### Table: density and volume per atom of crystals of space group P6_3/mmc that contain antimony

For 18 crystals of space group P6_3/mmc that contain antimony, we calculated the density and volume per atom with r2SCAN, using VASP 6.6.1. The results are collected in the following table.

```
crystal  density (g/cm³)  volume per atom (Å³)
Ti3Sb              6.246                17.637
Li3Sb              2.982                19.851
MgCuSb             5.691                20.386
NiSb               7.213                20.772
Ag3Sb              8.784                21.049
Li2MgSb            3.027                21.937
CaCuSb             5.320                23.450
PdSb               7.698                24.610
PtSb              10.688                24.614
SrCuSb             5.774                26.165
TiSb               5.261                26.768
PbSbS2             5.963                27.366
Na3Sb              2.717                29.144
NaHgSb             6.511                29.358
InBiSb             8.319                29.645
BaAgSb             6.386                31.804
KHgSb              5.769                34.683
Rb3Sb              3.175                49.451
```

For these crystals, the density and the volume per atom appear to be unrelated. To get the density, divide the mean atomic mass (in u) by the volume per atom (in Å³) and multiply by 1.6605. The result is in g/cm³. Going down the group in the series NiSb 20.772 Å³, PdSb 24.610 Å³, PtSb 24.614 Å³, the volume per atom rises at every step. Looking at the volume per atom column, the values range from 17.637 Å³ for Ti3Sb up to 49.451 Å³ for Rb3Sb.